# Exercise: defect formation energy, gap between filled and empty levels and maximum shift of a host atom across point defects in crystals that contain oxygen

Consider 13 point defects in crystals that contain oxygen. For each of them, defect formation energy, gap between filled and empty levels and maximum shift of a host atom were calculated with PBE, using VASP, and the results are collected in the table.

| crystal | crystal structure | defect | defect formation energy (eV) | gap between filled and empty levels (eV) | max. shift of a host atom (Å) |
|---|---|---|---|---|---|
| Mg2SiGeO6 | R3 | Si-on-Ge antisite, cell of 40 atoms | -2.86 | 4.48 | 0.11 |
| Mg3Zn2CdO6 | Cm | Cd-on-Zn antisite (site 1 of 2), cell of 36 atoms | 0.99 | 1.31 | 0.20 |
| ZrTiPb2O6 | P4mm | Pb vacancy, cell of 29 atoms | 3.98 | 0.56 | 0.66 |
| Lu2TaNbO8 | P2 | Cu interstitial, cell of 25 atoms | 4.10 | 0.00 | 0.23 |
| Zr2HfSiO8 | I-4 | O vacancy (3-fold site), cell of 23 atoms | 6.07 | 1.25 | 0.13 |
| Mg5ZnO6 | P-6m2 | O vacancy (site 1 of 4), cell of 35 atoms | 6.33 | 0.66 | 0.06 |
| AlCo2O4 | Imma | O vacancy (next to 2 Al and 2 Co), cell of 27 atoms | 4.66 | 0.25 | 0.17 |
| MgO | rock salt | O vacancy, cell of 53 atoms | 1.24 | 2.43 | 0.01 |
| Sc2AlInO6 | R3 | O interstitial, cell of 41 atoms | 2.00 | 3.20 | 0.64 |
| SiGeSn2O8 | Cmmm | H interstitial, cell of 25 atoms | 0.89 | 0.00 | 0.29 |
| TaNbO5 | Cm | H interstitial, cell of 29 atoms | 0.34 | 0.00 | 0.33 |
| Ta2O5 | Pbam | O vacancy (site 1 of 3), cell of 27 atoms | 5.93 | 0.18 | 0.24 |
| LiAg3O2 | Ibam | Li vacancy, cell of 23 atoms | 3.42 | 0.00 | 0.31 |

Of all entries, the O vacancy in Mg5ZnO6 shows the highest defect formation energy (6.33 eV), while the Si-on-Ge antisite in Mg2SiGeO6 shows the lowest (-2.86 eV). Plotted against each other, maximum shift of a host atom and defect formation energy would show no clear trend in this table. The defects are neutral, and their energies are for atoms exchanged with the pure elements.